Crystals that contain germanium: bulk modulus, maximum zone-centre phonon frequency without LO shift and minimum optical phonon frequency

We calculated the bulk modulus, maximum zone-centre phonon frequency without LO shift and minimum optical phonon frequency of 12 crystals that contain germanium with GFN1-xTB. The calculations used tblite. The table gives the results. The mean atomic mass is not a calculated result. It follows from the formula.

| crystal | bulk modulus (GPa) | max. phonon at Γ, no LO shift (cm⁻¹) | min. optical phonon at Γ (cm⁻¹) | mean atomic mass (u) |
|---|---|---|---|---|
| SiGe11 (Cm) | 68.1 | 306.6 | 48 | 69 |
| Si5GeSn2 (R3m) | 69.8 | 496.2 | 25 | 56 |
| Si3Ge5Sn2 (Imm2) | 73.3 | 351.4 | 43 | 68 |
| Si5GeSn2 (Cmm2) | 70.7 | 466.9 | 51 | 56 |
| TaSi5Ge6 (C2) | 76.9 | 330.4 | 50 | 63 |
| Si4GePbN8 (Pm) | 147.0 | 987.4 | 67 | 36 |
| Si2GeC (P-4m2) | 125.2 | 490.7 | 155 | 35 |
| Si7GeSn4 (Pm) | 73.0 | 495.0 | 14 | 62 |
| Si3Ge5 (P-43m) | 74.1 | 326.7 | 70 | 56 |
| Si5Ge4Sn3 (P3m1) | 63.9 | 386.2 | 22 | 66 |
| Ge7C5 (R3) | 121.5 | 851.5 | 94 | 47 |
| Si4Ge3SnC2 (Cm) | 107.2 | 670.5 | 31 | 47 |

For maximum zone-centre phonon frequency without LO shift, Si4GePbN8 stands at the top with 987.4 cm⁻¹. SiGe11 stands at the bottom with 306.6 cm⁻¹. A trend links the two properties. When the mean atomic mass is higher, the maximum zone-centre phonon frequency without LO shift is usually lower.

An exception is Si5Ge4Sn3. Its mean atomic mass of 66 u is higher than the 56 u of Si3Ge5. Its maximum zone-centre phonon frequency without LO shift of 386.2 cm⁻¹ is higher than the 326.7 cm⁻¹ of Si3Ge5. The mean maximum zone-centre phonon frequency without LO shift is 670.9 cm⁻¹ among the 3 crystals that contain carbon and 460.8 cm⁻¹ among the remaining ones.